**Computed Fermi velocity, volume per atom and density of elemental crystals**

For 15 elemental crystals, the table gives the Fermi velocity, volume per atom and density as calculated with revPBE. The calculations were run in Quantum ESPRESSO.

```
crystal     mean Fermi velocity (×10⁵ m/s)  volume per atom (Å³)  density (g/cm³)
Ti (fcc)                              3.26                 17.78              4.5
Sb (Pm-3m)                           15.44                 30.65              6.6
Ir (fcc)                              7.61                 14.62             21.8
Au (bcc)                             13.66                 18.31             17.9
Ta (fcc)                              5.46                 19.00             15.8
Fe (fcc)                              3.25                 10.89              8.5
Pt (fcc)                              3.99                 15.76             20.6
Co (fcc)                              3.72                 11.11              8.8
Bi (Pm-3m)                           16.16                 35.76              9.7
Sb (bcc)                             13.82                 27.55              7.3
Rh (fcc)                              5.72                 14.26             12.0
Ti (bcc)                              2.86                 17.62              4.5
W (bcc)                               7.81                 16.27             18.8
Ta (bcc)                              5.78                 18.49             16.2
As (Pm-3m)                           16.05                 20.91              5.9
```

Looking down the columns, the crystals with the larger volume per atom usually also have the higher Fermi velocity. This does not hold for Ti (fcc) and Ir. Although Ti (fcc) has a larger volume per atom, 17.78 Å³ against 14.62 Å³, its Fermi velocity of 3.26 ×10⁵ m/s is lower than the 7.61 ×10⁵ m/s of Ir. Ta (fcc) and W go against the tendency as well: Ta (fcc) has the larger volume per atom (19.00 Å³ against 16.27 Å³), yet its Fermi velocity of 5.46 ×10⁵ m/s is lower than the 7.81 ×10⁵ m/s of W. Bi has the largest volume per atom in the table, 35.76 Å³, and Fe the smallest, 10.89 Å³. With volumes per atom of 18.31 Å³ and 18.49 Å³, Au and Ta (bcc) hardly differ in this respect. In Fermi velocity, though, they are clearly apart: 13.66 ×10⁵ m/s for Au and 5.78 ×10⁵ m/s for Ta (bcc).